Here are 13 crystals of space group F-43m that contain oxygen with their lattice parameter a and formation energy, calculated with SevenNet-0 using SevenNet.

```
crystal,a (Å),formation energy (eV/atom)
BaSeO4,7.690,-1.5366
SrLaAgTeO6,8.343,-1.8183
KSrLaTeO6,8.526,-1.9800
SnSiO4,8.184,-2.0390
LaTiRuSnO6,7.923,-2.1440
SrDyCdSbO6,8.352,-2.1496
BaNaHfBiO6,8.391,-2.2574
ZrHfSnPbO6,8.352,-2.4368
ZnAl4CdO8,8.331,-2.5460
MgAl4CuO8,8.172,-2.6686
LaTiAlGeO6,7.669,-2.6785
NaSrHfNbO6,8.157,-2.9230
BaSrDyNbO6,8.500,-3.0639
```

In terms of lattice parameter a, the range runs from 7.669 Å for LaTiAlGeO6 up to 8.526 Å for KSrLaTeO6. No clear link shows up between the formation energy and the lattice parameter a in this set. A mean lattice parameter a of 8.376 Å holds for the 5 crystals that contain strontium, compared with 8.089 Å for the others.